For 9 crystals that contain oxygen, the minimum direct gap and effective hole mass were calculated with vdW-DF-cx using SIESTA, and the results are gathered in the following table. Structural relaxation had been performed earlier with PBE, and the resulting crystal structures were used as they were.

| crystal | structure | minimum direct gap (eV) | hole mass (mₑ) |
|---|---|---|---|
| MgZnSn2O6 | R3 | 1.91 | 2.3 |
| ZrTi3O8 | P2/m | 1.94 | 2.2 |
| ZrHf3O8 | P2/m | 3.58 | 2.0 |
| ZrSi3O8 | P2/m | 1.16 | 1.8 |
| Sr2CaZr2O7 | I4mm | 3.33 | 1.4 |
| Ba2SrTi3O9 | P4mm | 2.39 | 1.3 |
| CaSc2ZrO6 | R32 | 3.14 | 0.8 |
| ZrHfTiO6 | P3m1 | 2.01 | 0.7 |
| TiSnPb2O6 | Pmm2 | 1.71 | 0.6 |

The effective hole mass offers little guidance as to the minimum direct gap here, since the two show no clear connection across the table. The largest minimum direct gap in the table is found for ZrHf3O8, namely 3.58 eV, and the smallest for ZrSi3O8, namely 1.16 eV.

The calculations do not indicate whether every crystal listed here can be made, and some of them are so far known only on paper.